Table of maximum atomic spin moment and band gap for crystals of space group R-3 that contain oxygen

PBEsol calculations in GPAW gave the maximum atomic spin moment and band gap listed here for 11 crystals of space group R-3 that contain oxygen. Before these calculations, the structures had been relaxed with PBE. The mean atomic mass needed no calculation beyond the formula.

\begin{tabular}{lrrr}
\hline
crystal & mean atomic mass (u) & max. spin moment of an atom (μB) & band gap (eV) \\
\hline
LiCuPO4 & 23.64 & 0.527 & 0.00 \\
CoNiC2O6 & 23.76 & 2.494 & 0.27 \\
ZnNiC2O6 & 24.41 & 1.610 & 1.55 \\
AlFeO3 & 26.16 & 3.870 & 0.85 \\
TiVO3 & 29.36 & 1.293 & 0.00 \\
TiFeO3 & 30.34 & 3.485 & 0.00 \\
TiNiO3 & 30.91 & 1.538 & 0.82 \\
La2CrAlO6 & 45.28 & 2.583 & 1.65 \\
La2AlFeO6 & 45.66 & 3.919 & 0.37 \\
La2GaFeO6 & 49.94 & 3.915 & 0.45 \\
AlFeBi2O6 & 59.68 & 3.942 & 0.73 \\
\hline
\end{tabular}

Where the maximum atomic spin moment was larger, the mean atomic mass was mostly higher too. The comparison of CoNiC2O6 with TiVO3 ran the other way. With 2.494 μB against 1.293 μB, CoNiC2O6 had the larger maximum atomic spin moment, yet its mean atomic mass of 23.76 u was lower than the 29.36 u of TiVO3. Averaged over the 5 crystals that contain iron, the maximum atomic spin moment was 3.826 μB. For the rest it was 1.674 μB.